Calculated electron affinity, ionisation energy and minimum direct gap of films that contain sulfur

The electron affinity, ionisation energy and minimum direct gap shown here for 9 films that contain sulfur come from HSE06+D3(BJ) calculations run in VASP. For the structures, we relied on a prior relaxation with PBEsol.

| crystal | crystal structure | film | electron affinity (eV) | ionisation energy (eV) | minimum direct gap (eV) |
|---|---|---|---|---|---|
| Bi2SO2(101) | I4/mmm | 10.9 Å | 2.8 | 5.24 | 2.450 |
| ZnS(110) | zinc blende | 9.5 Å | 3.1 | 6.74 | 3.663 |
| ZnCd4Se2S3(100) | Imm2 | 8.2 Å | 3.8 | 6.53 | 2.683 |
| Cd2HgSeS2(11-20) | P3m1 | 6.3 Å | 4.0 | 6.24 | 2.271 |
| Ag8SO3(111) | – | 11 Å, S at the surface | 4.2 | 5.94 | 1.755 |
| GaInSeS(100) | Pmn2_1 | 5.8 Å | 4.6 | 5.89 | 1.275 |
| TeS2(10-11) | – | 10 Å, S at the surface | 5.1 | 5.83 | 0.999 |
| Sn3S2O4(001) | – | 8 Å, S at the surface | 5.5 | 7.24 | 1.734 |
| In2S3(0001) | R-3c | 11.7 Å | 5.7 | 7.41 | 1.723 |

In most cases, the crystals with a larger electron affinity show a smaller minimum direct gap. Compare Sn3S2O4(001) with GaInSeS(100). Although the electron affinity of Sn3S2O4(001) is larger (5.5 eV against 4.6 eV), its minimum direct gap is larger, at 1.734 eV against 1.275 eV. ZnS(110) comes out on top for minimum direct gap with 3.663 eV, while TeS2(10-11) sits at the bottom with 0.999 eV.